## Indium-doped crystals: maximum gap near the Fermi level and substitution energy

For 9 indium-doped crystals, the table gives the maximum gap near the Fermi level and substitution energy calculated with r2SCAN in GPAW.

```
crystal,crystal structure,defect,max. gap near the Fermi level (eV),substitution energy (eV)
GaAlSb2,Pm,"In-doped, cell of 24 atoms",0.789,0.1
Si2Sn,I-4m2,"In-doped, cell of 30 atoms",0.315,0.6
CdSnF6,R-3,"In-doped, cell of 32 atoms",4.288,0.6
RbCdF3,cubic perovskite,"In-doped, cell of 35 atoms",3.631,0.7
ZnCu2SiSe4,Pmn2_1,"In-doped, cell of 32 atoms",0.468,1.4
Li2Mg2BiAs,P-4m2,"In-doped, cell of 24 atoms",0.240,1.5
Mg2Cd3Te5,R3m,"In-doped, cell of 30 atoms",1.327,2.1
MgCd2Se3,Cmc2_1,"In-doped, cell of 24 atoms",1.292,2.5
SiGeO4,Cmmm,"In-doped, cell of 24 atoms",3.686,3.4
```

Of all entries, In-doped SiGeO4 has the highest substitution energy, at 3.4 eV, and In-doped GaAlSb2 the lowest, at 0.1 eV. No clear relation between maximum gap near the Fermi level and substitution energy can be seen in this table. The maximum gap near the Fermi level of In-doped RbCdF3 is 3.631 eV, close to the 3.686 eV of In-doped SiGeO4, yet the substitution energy is 0.7 eV against 3.4 eV.